### Crystals of space group I4/mmm that contain gold: elastic constant C33, elastic constant C12 and Poisson's ratio

For 7 crystals of space group I4/mmm that contain gold, the table gives elastic constant C33, elastic constant C12 and Poisson's ratio. The values come from PET-OMat-S calculations that I run in UPET 0.3.1.

| crystal | C33 (GPa) | C12 (GPa) | Poisson's ratio |
|---|---|---|---|
| Ag3AuCl4 | 29 | 56.57 | 0.43 |
| Li3AuCl4 | 29 | 42.26 | 0.36 |
| Na3AuCl4 | 34 | 21.41 | 0.35 |
| InCuAu2 | 115 | 99.77 | 0.44 |
| YAl8Au4 | 124 | 75.70 | 0.38 |
| Ag5Au4 | 124 | 80.11 | 0.40 |
| NiAuSn | 178 | 71.06 | 0.38 |

I see a tendency for the elastic constant C12 to be higher in crystals whose Poisson's ratio is higher. Ag3AuCl4 and YAl8Au4 go against this: Ag3AuCl4 has the higher Poisson's ratio (0.43 against 0.38), yet its elastic constant C12 is lower, 56.57 GPa against 75.70 GPa. Na3AuCl4 has the lowest Poisson's ratio, 0.35, and InCuAu2 the highest, 0.44.